Crystals that contain potassium with their computed band gap and volume per atom

We calculated the band gap and volume per atom for 14 crystals that contain potassium using r2SCAN in VASP, and the results are gathered in the table. The mean atomic mass in the table is taken from the formula, not from the calculations.

| crystal | structure | band gap (eV) | mean atomic mass (u) | volume per atom (Å³) |
|---|---|---|---|---|
| KHg2 | Imma | 0.000 | 146.76 | 31.74 |
| CsKAu2 | P4/mmm | 0.258 | 141.49 | 35.22 |
| KSb | P2_1/c | 0.910 | 80.43 | 38.65 |
| K2SnBr6 | P2_1/c | 2.216 | 75.15 | 33.63 |
| KScPb2S6 | Amm2 | 0.892 | 69.08 | 31.25 |
| K2TaSbO6 | P4/mmm | 1.277 | 47.69 | 12.60 |
| K2HfMoO6 | P4/mmm | 0.000 | 44.86 | 13.02 |
| K2PdC2 | P-3m1 | 1.539 | 41.73 | 23.85 |
| KPdF3 | cubic perovskite | 0.000 | 40.50 | 15.22 |
| K2TiCl6 | Fm-3m | 2.416 | 37.64 | 26.09 |
| KNaCl2 | P4/mmm | 5.518 | 33.25 | 27.11 |
| RbKAl2Ge2O8 | P3 | 4.467 | 32.27 | 15.82 |
| KScF4 | I-4m2 | 6.462 | 26.67 | 16.11 |
| KN3 | P4/mmm | 4.051 | 20.28 | 17.13 |

There is a general tendency for a higher mean atomic mass to go with a smaller band gap. Do not expect it to hold for every pair. A case that breaks the pattern is K2SnBr6. Its mean atomic mass of 75.15 u is higher than the 40.50 u of KPdF3, and yet its band gap, at 2.216 eV, is larger than the 0.000 eV of KPdF3.